Effective hole mass and mean nearest-neighbour distance computed for crystals that contain strontium

The table listed the effective hole mass and mean nearest-neighbour distance of 10 crystals that contain strontium, calculated with r2SCAN in the unnamed code.

| crystal | structure | hole mass (mₑ) | mean nearest-neighbour distance (Å) |
|---|---|---|---|
| SrMnF6 | R-3m | 4.3 | 1.913 |
| SrNiO3 | P6_3/mmc | 3.6 | 2.026 |
| SrNb6O16 | Amm2 | 2.5 | 1.963 |
| BaSrHf2O6 | Cmmm | 1.6 | 2.218 |
| Sr2NbBiO6 | Amm2 | 1.5 | 2.027 |
| SrCa2O3 | Immm | 1.2 | 2.331 |
| SrCu2SiS4 | I-42m | 0.7 | 2.294 |
| Ba2SrS3 | Immm | 0.6 | 3.109 |
| SrCu2Pb3O6 | C2 | 0.4 | 2.154 |
| BaSrCa2Sb2O | Imm2 | 0.3 | 2.800 |

Crystals with a larger mean nearest-neighbour distance tended to have a smaller effective hole mass. Compared with SrCu2Pb3O6, SrCa2O3 had a larger mean nearest-neighbour distance, 2.331 Å against 2.154 Å, but a larger effective hole mass, 1.2 mₑ against 0.4 mₑ, contrary to the tendency.

The mean nearest-neighbour distance ranged from 1.913 Å for SrMnF6 to 3.109 Å for Ba2SrS3. For SrNiO3 the mean nearest-neighbour distance came to 2.026 Å and for Sr2NbBiO6 to 2.027 Å, almost the same, yet the effective hole mass was 3.6 mₑ for SrNiO3 and 1.5 mₑ for Sr2NbBiO6.